Calculation record: elastic constant C44, maximum zone-centre phonon frequency without LO shift, elastic constant C13 and bulk modulus of crystals that contain titanium

For 17 crystals that contain titanium, the elastic constant C44, maximum zone-centre phonon frequency without LO shift, elastic constant C13 and bulk modulus were calculated with MACE-MPA-0, using MACE 0.3.16, and are listed below.

```json
[
  {"crystal": "TiNbW3N5", "structure": "P3m1", "C44 (GPa)": 140.1, "max. phonon at Γ, no LO shift (cm⁻¹)": 575.9, "C13 (GPa)": 233.3, "bulk modulus (GPa)": 409},
  {"crystal": "HfTi2MoN4", "structure": "P4/mmm", "C44 (GPa)": 60.6, "max. phonon at Γ, no LO shift (cm⁻¹)": 527.0, "C13 (GPa)": 134.7, "bulk modulus (GPa)": 254},
  {"crystal": "TiNb3Co8", "structure": "P-4m2", "C44 (GPa)": 74.7, "max. phonon at Γ, no LO shift (cm⁻¹)": 331.2, "C13 (GPa)": 178.1, "bulk modulus (GPa)": 217},
  {"crystal": "Ti5SnN8", "structure": "R-3m", "C44 (GPa)": 63.1, "max. phonon at Γ, no LO shift (cm⁻¹)": 714.3, "C13 (GPa)": 138.6, "bulk modulus (GPa)": 210},
  {"crystal": "TiNi2W", "structure": "P4/mmm", "C44 (GPa)": 92.9, "max. phonon at Γ, no LO shift (cm⁻¹)": 186.8, "C13 (GPa)": 158.0, "bulk modulus (GPa)": 197},
  {"crystal": "Ti2TaAlW4", "structure": "P4/mmm", "C44 (GPa)": 64.5, "max. phonon at Γ, no LO shift (cm⁻¹)": 288.9, "C13 (GPa)": 169.2, "bulk modulus (GPa)": 185},
  {"crystal": "TiAlCo6", "structure": "P4/mmm", "C44 (GPa)": 118.7, "max. phonon at Γ, no LO shift (cm⁻¹)": 321.5, "C13 (GPa)": 166.6, "bulk modulus (GPa)": 172},
  {"crystal": "TiTaPb2O6", "structure": "P4/mmm", "C44 (GPa)": 65.1, "max. phonon at Γ, no LO shift (cm⁻¹)": 541.0, "C13 (GPa)": 104.7, "bulk modulus (GPa)": 158},
  {"crystal": "Ti7TaC4", "structure": "R3m", "C44 (GPa)": 51.5, "max. phonon at Γ, no LO shift (cm⁻¹)": 672.6, "C13 (GPa)": 81.9, "bulk modulus (GPa)": 152},
  {"crystal": "Ti4AlInC2", "structure": "P-6m2", "C44 (GPa)": 78.8, "max. phonon at Γ, no LO shift (cm⁻¹)": 545.6, "C13 (GPa)": 73.1, "bulk modulus (GPa)": 140},
  {"crystal": "Sc2TiBiO6", "structure": "R3", "C44 (GPa)": 49.4, "max. phonon at Γ, no LO shift (cm⁻¹)": 563.0, "C13 (GPa)": 91.3, "bulk modulus (GPa)": 137},
  {"crystal": "TiCdSO2", "structure": "P4/mmm", "C44 (GPa)": 25.7, "max. phonon at Γ, no LO shift (cm⁻¹)": 438.3, "C13 (GPa)": 29.6, "bulk modulus (GPa)": 117},
  {"crystal": "BaTiSO2", "structure": "P4/mmm", "C44 (GPa)": 51.2, "max. phonon at Γ, no LO shift (cm⁻¹)": 349.5, "C13 (GPa)": 47.6, "bulk modulus (GPa)": 112},
  {"crystal": "TiSiO4", "structure": "R-3m", "C44 (GPa)": 18.6, "max. phonon at Γ, no LO shift (cm⁻¹)": 1093.8, "C13 (GPa)": 86.8, "bulk modulus (GPa)": 110},
  {"crystal": "TiNiSi4", "structure": "R-3m", "C44 (GPa)": 81.3, "max. phonon at Γ, no LO shift (cm⁻¹)": 367.3, "C13 (GPa)": 60.2, "bulk modulus (GPa)": 109},
  {"crystal": "TiAl3Co2", "structure": "P-3m1", "C44 (GPa)": 50.9, "max. phonon at Γ, no LO shift (cm⁻¹)": 312.1, "C13 (GPa)": 53.6, "bulk modulus (GPa)": 108},
  {"crystal": "TiMnAsP", "structure": "P3m1", "C44 (GPa)": 111.2, "max. phonon at Γ, no LO shift (cm⁻¹)": 289.1, "C13 (GPa)": 60.9, "bulk modulus (GPa)": 62}
]
```

Of all entries, TiNbW3N5 has the highest bulk modulus (409 GPa) and TiMnAsP the lowest bulk modulus (62 GPa). Crystals with a higher bulk modulus tend to have a higher elastic constant C13. The tendency does not hold for HfTi2MoN4 compared with Ti2TaAlW4. Although the bulk modulus of HfTi2MoN4 is higher, at 254 GPa against 185 GPa, its elastic constant C13 of 134.7 GPa is lower than the 169.2 GPa of Ti2TaAlW4. The mean bulk modulus is 291 GPa among the 3 crystals that contain nitrogen and 141 GPa among the others. Not all of these crystals are necessarily possible to make. Calculations of this type cannot decide that, and some exist only on paper.